## Minimum direct gaps across a set of crystals that contain sulfur

The table below gives the minimum direct gaps of 11 crystals that contain sulfur, calculated with PBEsol in FLEUR MaX-R8.1. Keep in mind that the structures were not relaxed with the same method: the relaxation was done with HSE06. Unlike the other columns, the mean atomic mass needs no calculation, since the formula alone fixes it.

```
crystal     structure  minimum direct gap (eV)  mean atomic mass (u)
Ba2HfSe2S2     I4/mmm                    0.611                  96.5
CdS          wurtzite                    1.019                  72.2
AlAuS2          I-42d                    0.739                  72.0
In2S3            R-3c                    0.627                  65.2
SnS2            Fd-3m                    1.267                  60.9
Cu2HgSiS4       I-42m                    0.417                  60.5
AgGaS2           P3m1                    1.091                  60.4
ZrS2            Fd-3m                    0.409                  51.8
Ga2CuPS2        I-4m2                    0.364                  49.7
GeS2            I-42d                    2.685                  45.6
ScCuS2          I-42d                    1.370                  43.2
```

Of all the crystals listed, GeS2 has the largest minimum direct gap (2.685 eV) and Ga2CuPS2 the smallest (0.364 eV). Sorting the table by minimum direct gap does not put the mean atomic mass in any recognisable order.